# Minimum direct gaps in crystals that contain germanium

Here we collect the minimum direct gaps of 8 crystals that contain germanium. The values come from calculations with PBE, run in Quantum ESPRESSO 7.5. The crystal structures had been relaxed with PBEsol before these calculations. The mean atomic mass is not a calculated result. It follows from the formula. Whether every crystal here can be made is not shown by these calculations. Some have only been described on paper.

\begin{tabular}{lrrr}
\hline
crystal & structure & mean atomic mass (u) & minimum direct gap (eV) \\
\hline
TiGeO4 & P-42\_1m & 30.75 & 1.56 \\
GeSnSeS3 & P1 & 61.08 & 1.80 \\
ZrGeO3 & cubic perovskite & 42.37 & 1.86 \\
ZrHfGe2O8 & P422 & 45.25 & 3.80 \\
Si4GeSnO12 & C2 & 27.54 & 3.86 \\
ZrSi2GeO8 & C2 & 29.00 & 4.53 \\
Si2GeO6 & C222 & 24.98 & 4.74 \\
Si3GeO8 & C2 & 23.74 & 4.83 \\
\hline
\end{tabular}

The minimum direct gap ranges from 1.56 eV for TiGeO4 to 4.83 eV for Si3GeO8. The minimum direct gap tends to fall as the mean atomic mass rises. When the mean atomic mass is higher, the minimum direct gap is mostly smaller. An exception is ZrHfGe2O8. Its mean atomic mass of 45.25 u is higher than the 30.75 u of TiGeO4. Its minimum direct gap of 3.80 eV is larger than the 1.56 eV of TiGeO4. Among these crystals, 4 contain silicon. Their mean minimum direct gap is 4.49 eV. For the rest it is 2.25 eV.